**Table of surface energy and work function for films with (111) faces**

Listed below are 16 films with (111) faces. For each, the surface energy and work function were obtained by calculation with PBEsol in VASP.

| crystal | crystal structure | film | surface energy (J/m²) | work function (eV) |
|---|---|---|---|---|
| Mg3Pd(111) | Cu3Au type | 9.6 Å | 0.910 | 4.1 |
| MgZr3(111) | Cu3Au type | 10.2 Å | 1.604 | 4.1 |
| In2Au(111) | antifluorite | 15.1 Å | 0.664 | 4.1 |
| Ti3Ag(111) | Cu3Au type | 7.0 Å | 1.901 | 4.3 |
| NiAg3(111) | Cu3Au type | 6.8 Å | 1.177 | 4.8 |
| Ru2P(111) | antifluorite | 9.5 Å | 2.095 | 4.8 |
| NiMo3(111) | Cu3Au type | 8.8 Å | 2.887 | 4.9 |
| MnNi3(111) | Cu3Au type | 6.1 Å | 2.427 | 4.9 |
| GaFe3(111) | Cu3Au type | 6.2 Å | 2.201 | 5.0 |
| NiCu3(111) | Cu3Au type | 6.1 Å | 1.798 | 5.1 |
| Fe3Ni(111) | Cu3Au type | 8.0 Å | 2.549 | 5.1 |
| Cu3Au(111) | Cu3Au type | 6.4 Å | 1.427 | 5.1 |
| PtRu3(111) | Cu3Au type | 6.6 Å | 2.525 | 5.2 |
| ZnPt3(111) | Cu3Au type | 11.2 Å | 1.683 | 5.3 |
| Au3Pd(111) | Cu3Au type | 9.3 Å | 1.163 | 5.4 |
| NiAu3(111) | Cu3Au type | 4.6 Å | 1.166 | 5.5 |

For the crystals in the table, the surface energy does not follow the work function in any evident way.